Table: band gaps for crystals of three elements

For this entry we calculated the band gaps of 11 crystals of three elements, using G0W0@PBE as implemented in VASP. Before these calculations, all structures had been relaxed with PBE. The mean atomic mass is not a calculated result. It follows directly from the formula.

| crystal | structure | band gap (eV) | mean atomic mass (u) |
|---|---|---|---|
| B2PN | P-4m2 | 1.3 | 17 |
| Mg3CdO4 | Pm-3m | 2.7 | 31 |
| Al2InN3 | P-3m1 | 3.3 | 35 |
| Mg3AsP | Cmme | 1.0 | 36 |
| RbBrO3 | R3m | 6.8 | 43 |
| CsBiF6 | R-3 | 6.5 | 57 |
| NaNbSe2 | P6_3/mmc | 0.8 | 68 |
| LaAgO2 | P6_3/mmc | 4.1 | 70 |
| BaLiAs | P-6m2 | 1.1 | 73 |
| Cs5RbI6 | P2/m | 5.6 | 126 |
| TaRuSb | half-Heusler | 0.8 | 135 |

Knowing the band gap of a crystal here does not tell you much about its mean atomic mass.